## A table of formation energy and mean nearest-neighbour distance for crystals of space group P-3m1

For this exercise we took 12 crystals of space group P-3m1 and calculated their formation energy and mean nearest-neighbour distance with PBE, using SIESTA. The results are in the table.

| crystal | formation energy (eV/atom) | mean nearest-neighbour distance (Å) |
|---|---|---|
| In2AgSn | 0.068 | 3.11 |
| Mg2CdBi2 | -0.063 | 3.04 |
| Sn2PbS3 | -0.597 | 2.95 |
| HgPb2Se3 | -0.232 | 2.94 |
| GeSn2S3 | -0.475 | 2.85 |
| Ta2Mo | -0.096 | 2.78 |
| Zr2AlRu3 | -0.717 | 2.70 |
| ScTaS2 | -1.334 | 2.56 |
| TiTa2C3 | -0.811 | 2.21 |
| K2PtF6 | -2.243 | 2.19 |
| Sc2AlN3 | -1.843 | 2.18 |
| ZrAl2PbO6 | -2.593 | 1.96 |

The largest mean nearest-neighbour distance in the table belonged to In2AgSn, with 3.11 Å, and the smallest to ZrAl2PbO6, with 1.96 Å. Next we compared the formation energy with the mean nearest-neighbour distance. Crystals with a higher formation energy mostly had a larger mean nearest-neighbour distance as well, though not in every case. The trend did not hold for every pair. Ta2Mo had the higher formation energy (-0.096 eV/atom against -0.597 eV/atom), yet its mean nearest-neighbour distance (2.78 Å) was smaller than that of Sn2PbS3 (2.95 Å).